## The calculated refractive index at 193 nm and refractive index at 589 nm of a set of crystals that contain sulfur

What follows is a set of 7 crystals that contain sulfur, with the refractive index at 193 nm and refractive index at 589 nm of each worked out by calculation with r2SCAN (shifted to the HSE12 gap) in VASP.

```json
[
  {"crystal": "Cu2HgGeTeS3", "structure": "Cm", "refractive index at 193 nm": 2.2, "refractive index at 589 nm": 3.3},
  {"crystal": "AlGa3Te2Se2S2", "structure": "P1", "refractive index at 193 nm": 2.6, "refractive index at 589 nm": 2.6},
  {"crystal": "Al2TeSeS", "structure": "Cc", "refractive index at 193 nm": 2.8, "refractive index at 589 nm": 2.4},
  {"crystal": "Al3GaTe2Se2S2", "structure": "P1", "refractive index at 193 nm": 2.9, "refractive index at 589 nm": 2.4},
  {"crystal": "Ga2TeSeS", "structure": "Cc", "refractive index at 193 nm": 2.5, "refractive index at 589 nm": 2.6},
  {"crystal": "Cu2HgGeS4", "structure": "I-42m", "refractive index at 193 nm": 2.3, "refractive index at 589 nm": 3.1},
  {"crystal": "AlGaTeSeS", "structure": "Cc", "refractive index at 193 nm": 2.7, "refractive index at 589 nm": 2.5}
]
```

The refractive index at 193 nm and the refractive index at 589 nm pull in opposite directions for most of these crystals, a higher refractive index at 193 nm generally coming with a lower refractive index at 589 nm. For refractive index at 193 nm, Al3GaTe2Se2S2 sits at the upper end of the table with 2.9 and Cu2HgGeTeS3 at the lower end with 2.2.